Computed elastic constants C12 of crystals of three elements

For 15 crystals of three elements we calculated the elastic constants C12 with r2SCAN in VASP, and the results are gathered in the table below. Unlike the other columns, the mean atomic mass comes straight from the formula rather than from the calculations.

| crystal | mean atomic mass (u) | C12 (GPa) |
|---|---|---|
| AlB2As3 (P3m1) | 45.6 | 42.2 |
| TiTaRu2 (Heusler) | 107.7 | 200.4 |
| HfTaSi2 (P4/mmm) | 103.9 | 157.5 |
| In2BiP (P-4m2) | 117.4 | 24.5 |
| YScN2 (P4/mmm) | 40.5 | 83.7 |
| YAgO2 (R-3m) | 57.2 | 62.6 |
| Mg3Se2S (I-4m2) | 43.8 | 29.2 |
| Si5GeSn2 (P-42m) | 56.3 | 49.1 |
| TaV2N3 (R32) | 54.1 | 216.7 |
| V2FeW (Heusler) | 85.4 | 140.3 |
| ZrTaC2 (P4/mmm) | 74.0 | 174.4 |
| CdHg3Te4 (P-43m) | 153.1 | 34.7 |
| Sc3InC (Pm-3m) | 52.3 | 42.5 |
| HfNbC2 (P4/mmm) | 73.9 | 170.4 |
| KNbO3 (R3m) | 36.0 | 88.4 |

No clear trend links the mean atomic mass to the elastic constant C12 in the data shown here. For the 4 crystals that contain tantalum, the elastic constant C12 averages 187.2 GPa, whereas the other crystals come to 69.8 GPa on average.